We calculated the volume per atom and maximum atomic spin moment of 15 crystals that contain rhenium with PBE+D3(BJ), using GPAW, and collect the results here.

```
crystal,volume per atom (Å³),max. spin moment of an atom (μB)
VReSe2S2 (P-6m2),17.054,0.678
ReMo3Se2S6 (P3m1),17.634,0.302
Ti2ReWS8 (P3m1),17.712,0.420
NbReS4 (P-3m1),17.900,0.334
Ti3ReS8 (P-6m2),17.925,0.140
V3ReSe4S4 (P-6m2),17.986,0.811
ZrReMo2S8 (P3m1),18.213,0.338
ReWSe2S2 (P3m1),18.216,0.362
Re2W2Se3S5 (P3m1),18.242,0.372
Re4Te3Se2S3 (P3m1),19.709,0.410
Re2W2TeSe7 (P3m1),20.200,0.372
Li2ReCl6 (R-3),20.926,2.198
ReTeSe (P3m1),21.160,0.365
ZrReTe2S2 (P-6m2),22.150,0.308
ReMoTe4 (P-3m1),24.041,0.510
```

Of all the crystals listed, ReMoTe4 has the largest volume per atom (24.041 Å³) and VReSe2S2 the smallest (17.054 Å³). Across the table, the maximum atomic spin moment does not follow the volume per atom in any obvious way.